Computed band gap and lattice parameter a for a set of crystals of space group P-4m2 that contain sulfur

Below are 10 crystals of space group P-4m2 that contain sulfur with their band gap and lattice parameter a. Every value comes from an r2SCAN+rVV10 calculation in VASP.

| crystal | band gap (eV) | a (Å) |
|---|---|---|
| Hg2TeS | 0.000 | 4.42 |
| Cd2TeS | 0.900 | 4.40 |
| Zr3HfS8 | 1.167 | 4.39 |
| HgPbS2 | 0.694 | 4.37 |
| Mg2TeS | 2.130 | 4.29 |
| Hg2SeS | 0.000 | 4.27 |
| Cd2SeS | 1.188 | 4.24 |
| Mg2SeS | 3.436 | 4.09 |
| Zn2TeS | 1.388 | 4.07 |
| Zn2SeS | 2.162 | 3.89 |

The series Zn2SeS 2.162 eV, Cd2SeS 1.188 eV, Hg2SeS 0.000 eV replaces one element by the next one down its group. The band gap decreases at every step. There is a tendency for the band gap to be smaller in crystals whose lattice parameter a is larger. Zr3HfS8 and Hg2SeS go against the tendency. With 4.39 Å against 4.27 Å, the lattice parameter a of Zr3HfS8 is larger, while its band gap, 1.167 eV, is larger than that of Hg2SeS, 0.000 eV. Averaged over the 3 crystals that contain mercury, the band gap is 0.231 eV. For the remaining crystals it is 1.767 eV.